For 14 crystals that contain oxygen, the density and mean nearest-neighbour distance given below were calculated with PET-MAD-S 1.6+D3(BJ) in UPET. The column of mean atomic mass is fixed by the composition and does not depend on the calculations.

```
crystal      structure  density (g/cm³)  mean nearest-neighbour distance (Å)  mean atomic mass (u)
Li2O      antifluorite            2.138                               1.9605                    10
TaVCdO6             Cm            6.557                               1.8394                    49
Ba2MgSO6         Fm-3m            6.038                               1.9653                    43
SnSiO4          P2_1/c            6.020                               1.8107                    35
TaVO5             I4mm            4.396                               1.7945                    45
ZrHf3O8          P-42m            9.436                               2.0578                    63
Ca2SnO4           Pbam            4.844                               2.1487                    38
SrZrO3             R3m            5.315                               2.1653                    45
AgBiO2            R-3m            7.974                               2.1406                    87
V2O5               P-1            3.350                               1.6621                    26
MgTa2O6         Pmn2_1            7.639                               1.9523                    54
SrTiO3            P4mm            5.163                               2.0921                    37
SnO2             I-42d            3.990                               1.9467                    50
ZrSiO4        I4_1/amd            4.666                               1.7059                    31
```

The density ranges from 2.138 g/cm³ for Li2O to 9.436 g/cm³ for ZrHf3O8. Ordered by density, the crystals fall roughly into the same order of mean atomic mass. One departure from this trend concerns SnSiO4 and SnO2. Although the density of SnSiO4 is higher (6.020 g/cm³ versus 3.990 g/cm³), its mean atomic mass is lower (35 u versus 50 u). Density is mean atomic mass divided by volume per atom, so the roomier packing of SnO2 (20.9 Å³ per atom, against 9.7 Å³ for SnSiO4) makes it less dense than SnSiO4 even though its atoms are heavier.